Densities of states near the Fermi level of crystals that contain hafnium

The table holds 13 crystals that contain hafnium. It lists their densities of states near the Fermi level. GPAW was used to compute these with RPBE. The geometry of each crystal was first relaxed with PBE. Mean atomic mass is taken from the formula. It is not part of the computed results.

```
crystal	structure	DOS within 0.2 eV of the Fermi level (states/eV per atom)	mean atomic mass (u)
ZrHfSi2	P2_1/m	0.252	81.5
Hf2CoNi3Si4	C222	0.535	70.4
MgHfOs2C4	P4mm	0.500	78.9
HfTa3NbC5	Imm2	0.289	87.4
Hf4Mo2BN	P-3m1	0.951	116.3
HfSnS4	Cmmm	0.064	70.9
HfWO4	Cmmm	0.749	71.1
HfAl	WC type	1.117	102.7
HfTi2TaSi4	Pmm2	0.571	70.9
Ba2ZrHfTe6	P-3m1	0.355	131.0
HfNiSi2Ge2	F222	0.568	73.1
NaLaHf2Te6	Amm2	0.130	128.4
HfNiGe	P4/nmm	0.449	103.3
```

There is no clear trend of the mean atomic mass with the density of states near the Fermi level in this table. Some of these crystals exist only on paper. Whether all of them can be made is not shown by such calculations.